### Crystals that contain lutetium: calculated volume per atom, transverse speed of sound and maximum zone-centre phonon frequency without LO shift

The volume per atom, transverse speed of sound and maximum zone-centre phonon frequency without LO shift shown in the table for 10 crystals that contain lutetium are not measured but computed, using PET-OMat-S as implemented in UPET. The mean atomic mass given in the table is not a result of the calculations but follows directly from the chemical formula.

| crystal | structure | volume per atom (Å³) | transverse speed of sound (km/s) | max. phonon at Γ, no LO shift (cm⁻¹) | mean atomic mass (u) |
|---|---|---|---|---|---|
| LuHfNbAl | Pmm2 | 21.1 | 1.6 | 250.3 | 118.34 |
| LuAl2 | cubic Laves | 19.4 | 3.1 | 411.7 | 76.31 |
| Lu2Ga8Cu | P4/mmm | 18.3 | 2.0 | 209.0 | 88.30 |
| LuPt5 | P6/mmm | 18.2 | 2.0 | 245.5 | 191.73 |
| LuGa2Pt | P4/mmm | 18.1 | 1.7 | 185.8 | 127.37 |
| LaLuFe4 | F-43m | 16.4 | 2.0 | 210.8 | 89.54 |
| LuIn3C3 | P6_3/mmc | 16.3 | 2.9 | 574.4 | 79.35 |
| LuYFe4 | F-43m | 15.4 | 2.2 | 250.4 | 81.21 |
| LuCu5 | P6/mmm | 14.5 | 2.2 | 286.0 | 82.12 |
| LuCo3P2 | P6/mmm | 12.9 | 3.1 | 392.4 | 68.95 |

If we order the crystals by transverse speed of sound, we see that those with a higher transverse speed of sound mostly have a lower mean atomic mass, though not in every case. Compare LuPt5 with LuHfNbAl: LuPt5 has the higher transverse speed of sound, 2.0 km/s against 1.6 km/s, while its mean atomic mass of 191.73 u is higher than the 118.34 u of LuHfNbAl.